**A table of crystals of space group Fmm2 with their formation energy and bulk modulus**

In this exercise we examine 17 crystals of space group Fmm2. The table reports their formation energy and bulk modulus, each calculated with SevenNet-l3i5 as implemented in SevenNet.

\begin{tabular}{lrr}
\hline
crystal & formation energy (eV/atom) & bulk modulus (GPa) \\
\hline
W3SiGe5 & -0.0222 & 175.52 \\
W3Si2Ge4 & -0.0833 & 196.48 \\
Fe2SnPb3 & 0.2667 & 80.62 \\
W3Si5Ge & -0.2849 & 222.19 \\
Li2ZnGeSe2S2 & -0.8230 & 38.28 \\
Al12Ni2Rh6IrRu3 & -0.9564 & 201.31 \\
Fe2Pd3Pt3 & -0.1084 & 216.97 \\
Li2Au2Sn2Sb3As & -0.2188 & 42.94 \\
V4Co2Ni2Si3Ge & -0.3763 & 224.00 \\
W3Si4Ge2 & -0.2156 & 221.00 \\
Ti2TaNbAl8Ni4 & -0.4107 & 119.15 \\
FeCo3B2 & -0.3161 & 239.75 \\
Fe2Sn3Pb & 0.1185 & 73.88 \\
ZnAg2GeSe2S2 & -0.3339 & 50.44 \\
CdCu2SiSe2S2 & -0.4491 & 64.08 \\
Sr2Ca2Al6O13 & -3.0335 & 85.91 \\
Al12Ni2Rh6Ir3Ru & -0.9867 & 196.19 \\
\hline
\end{tabular}

No consistent connection between the formation energy and the bulk modulus can be discerned in these data. For Li2Au2Sn2Sb3As and W3Si4Ge2, the formation energies are nearly equal (−0.2188 eV/atom, −0.2156 eV/atom), whereas the bulk moduli, 42.94 GPa and 221.00 GPa, differ markedly. For the 4 crystals that contain aluminium, the mean formation energy amounts to −1.3468 eV/atom, compared with −0.2190 eV/atom for the remainder of the table. The highest formation energy in the table belongs to Fe2SnPb3 (0.2667 eV/atom), the lowest to Sr2Ca2Al6O13 (−3.0335 eV/atom).